# Net spin moment per atom and formation energy of crystals of space group Cmmm

Calculations with PBE+U in VASP 6.6.1 gave the net spin moment per atom and formation energy of 12 crystals of space group Cmmm. The table below shows the results. The column for mean atomic mass is taken from the formula of each crystal. It is not a calculated result.

| crystal | net moment per atom (μB) | mean atomic mass (u) | formation energy (eV/atom) |
|---|---|---|---|
| EuCoSn3 | 1.44 | 113.4 | -0.321 |
| Gd2Ni2RuB6 | 1.28 | 54.3 | -0.494 |
| Ba2MnCu2O5 | 0.50 | 53.7 | -1.944 |
| Ba2VCu2O5 | 0.16 | 53.3 | -1.991 |
| Ca2Mn2CuO5 | 0.00 | 33.4 | -2.188 |
| TlNi5F12 | 0.09 | 40.3 | -2.247 |
| Sr4MnOsO8 | 0.07 | 51.7 | -2.628 |
| La4VCuO8 | 0.15 | 57.0 | -3.133 |
| NaLa4FeO8 | 0.00 | 54.5 | -3.136 |
| NaV2F7 | 0.00 | 25.8 | -3.145 |
| RbV2F7 | 0.00 | 32.0 | -3.194 |
| KV2F7 | 0.00 | 27.4 | -3.205 |

The net spin moment per atom and the formation energy tend to rise together. A larger net spin moment per atom usually goes with a higher formation energy. La4VCuO8 and Ca2Mn2CuO5 are an exception. La4VCuO8 has the larger net spin moment per atom (0.15 μB against 0.00 μB). Yet its formation energy is lower, at -3.133 eV/atom against -2.188 eV/atom.